For 14 crystals of space group P2_1/c, the table gives the mean nearest-neighbour distance and band gap. These values come from calculations with PBEsol, carried out in VASP. The mean atomic mass is not a calculated result. It follows directly from the formula.

```
crystal	mean atomic mass (u)	mean nearest-neighbour distance (Å)	band gap (eV)
CO2	15	1.3709	6.206
Ca2SiO4	25	1.8294	4.769
VOF	29	2.0121	0.000
MgInPO5	31	1.7052	2.863
CuF2	34	1.9204	0.000
BiPO4	51	1.6886	3.822
Ti2SeS	52	2.4426	0.000
Cd3TeO6	56	2.0334	0.598
Rb3CuO2	59	2.2911	1.502
SrBiO3	69	2.2247	0.381
Cu2BiS3	72	2.2561	0.000
HfS2	81	2.5100	0.668
CoCuTe4	105	2.5577	0.000
AuO	106	2.0099	0.165
```

The mean nearest-neighbour distance spans from 1.3709 Å for CO2 up to 2.5577 Å for CoCuTe4. The mean atomic mass and the mean nearest-neighbour distance tend to move together. A higher mean atomic mass usually comes with a larger mean nearest-neighbour distance, but not in every case.

AuO does not fit this tendency: its mean atomic mass is higher than that of Ti2SeS (106 u against 52 u), yet its mean nearest-neighbour distance is smaller (2.0099 Å against 2.4426 Å). BiPO4 and VOF also fail to follow the pattern. The values 51 u and 29 u give BiPO4 the higher mean atomic mass, but BiPO4 reaches a mean nearest-neighbour distance of 1.6886 Å, which is smaller than the 2.0121 Å of VOF.